## Computed density of states near the Fermi level, substitution energy and change in volume per atom across point defects in crystals that contain titanium

For 13 point defects in crystals that contain titanium, we calculated the density of states near the Fermi level, substitution energy and change in volume per atom using PBEsol as implemented in the unnamed code, and the results are collected here.

| crystal | crystal structure | defect | DOS within 0.4 eV of the Fermi level (states/eV per atom) | substitution energy (eV) | change in volume (%) |
|---|---|---|---|---|---|
| Ti3Se4 | P6_3/m | S-doped, cell of 28 atoms | 0.555 | -0.4 | -0.65 |
| Ti2GaN | P6_3/mmc | Ge-doped, cell of 32 atoms | 0.433 | -0.1 | -0.25 |
| TiCoSi | P-62m | Fe-doped, cell of 27 atoms | 0.695 | 0.2 | 0.06 |
| TiAg | P4/nmm | Cu-doped, cell of 32 atoms | 0.574 | 0.2 | -0.91 |
| TiCo3 | Cu3Au type | Fe-doped, cell of 32 atoms | 1.344 | 0.2 | 0.20 |
| ZrTiCoSi2 | I-4m2 | Hf-doped, cell of 25 atoms | 0.850 | 0.3 | -0.23 |
| TiFeO3 | R-3 | Co-doped, cell of 40 atoms | 0.369 | 0.5 | -0.10 |
| TiNb2Mo3 | P4/mmm | Cr-doped, cell of 24 atoms | 0.962 | 0.6 | -1.52 |
| TiSi | Pnma | Pt-doped, cell of 32 atoms | 0.513 | 0.6 | 1.45 |
| Ti3AlC | Pm-3m | Ta-doped, cell of 40 atoms | 0.677 | 0.7 | 0.32 |
| TiVC2 | P4/mmm | Sc-doped, cell of 32 atoms | 0.391 | 1.2 | 1.16 |
| TiPt3 | Cu3Au type | Sn-doped, cell of 32 atoms | 0.931 | 1.9 | 1.21 |
| Ti4O5 | I4/m | Pb-doped, cell of 36 atoms | 0.468 | 6.6 | 5.10 |

Pb-doped Ti4O5 shows the highest substitution energy in the table, at 6.6 eV, while S-doped Ti3Se4 shows the lowest, at -0.4 eV. As a general tendency, the change in volume per atom is larger in crystals whose substitution energy is higher. Compare Cr-doped TiNb2Mo3 and Fe-doped TiCoSi: the substitution energy is higher for Cr-doped TiNb2Mo3 (0.6 eV against 0.2 eV), while the change in volume per atom of Cr-doped TiNb2Mo3 is smaller (-1.52 % against 0.06 %). Defect energies are for neutral defects, with atoms exchanged with the pure elements.